**Effective hole mass and band gap of crystals of four elements**

The table lists effective hole mass and band gap for 8 crystals of four elements, calculated with r2SCAN+rVV10 in VASP 6.6.1. Before this step, each structure was relaxed with PBE.

| crystal | hole mass (mₑ) | band gap (eV) |
|---|---|---|
| CdPb3Te3S (Pmm2) | 0.53 | 0.6 |
| NbAlSn2O6 (P4/mmm) | 0.38 | 0.8 |
| NaCaLaCl6 (P312) | 1.70 | 5.0 |
| Zr2TiSnS8 (C2/c) | 0.35 | 0.3 |
| SiGeSn2S8 (C2) | 0.98 | 2.0 |
| LuAlGa2Se6 (R3) | 0.90 | 0.6 |
| NaCaLaBr6 (P312) | 1.26 | 4.2 |
| ZrTiPb2O6 (Amm2) | 0.61 | 2.7 |

In most pairs of crystals, the one with the larger effective hole mass also has the larger band gap. LuAlGa2Se6 and NbAlSn2O6 break the pattern. Effective hole mass: 0.90 mₑ for LuAlGa2Se6, 0.38 mₑ for NbAlSn2O6. Band gap: 0.6 eV for LuAlGa2Se6, 0.8 eV for NbAlSn2O6, so the band gap of LuAlGa2Se6 is smaller.